# Calculated band gaps for crystals of space group P4/nmm

The table below lists band gaps for 13 crystals of space group P4/nmm, calculated with PBEsol in GPAW 26.7.0. The structures used were those relaxed previously with PBE, a separate method. Unlike the other columns, the mean atomic mass was not calculated but derived from the formula.

\begin{tabular}{lrr}
\hline
crystal & band gap (eV) & mean atomic mass (u) \\
\hline
ScAuGe & 0.000 & 104.9 \\
WS3 & 0.000 & 70.0 \\
CaTiBePb2 & 0.000 & 102.3 \\
Cu2Sb & 0.000 & 83.0 \\
LiPd2AsO4 & 0.519 & 44.8 \\
YInN2 & 0.661 & 57.9 \\
YZnAsO & 1.142 & 61.3 \\
NbPO5 & 3.191 & 29.1 \\
PbClF & 3.276 & 87.2 \\
BaHCl & 3.316 & 57.9 \\
CaHCl & 3.793 & 25.5 \\
SrHCl & 3.879 & 41.4 \\
YClO & 5.098 & 46.8 \\
\hline
\end{tabular}

The band gap follows no single direction in the series CaHCl 3.793 eV, SrHCl 3.879 eV, BaHCl 3.316 eV, in which one element descends its group. A higher mean atomic mass mostly goes together with a smaller band gap in this table. One departure from this concerns PbClF and LiPd2AsO4. Although the mean atomic mass of PbClF is higher, at 87.2 u against 44.8 u, its band gap is larger, at 3.276 eV against 0.519 eV. YClO and NbPO5 form a further pair that does not follow the tendency. For YClO the mean atomic mass is 46.8 u and for NbPO5 it is 29.1 u, so the mean atomic mass of YClO is higher. The band gap of YClO, 5.098 eV, is still larger than that of NbPO5, 3.191 eV. A mean band gap of 3.872 eV is found for the 5 crystals that contain chlorine, and one of 0.689 eV for the others.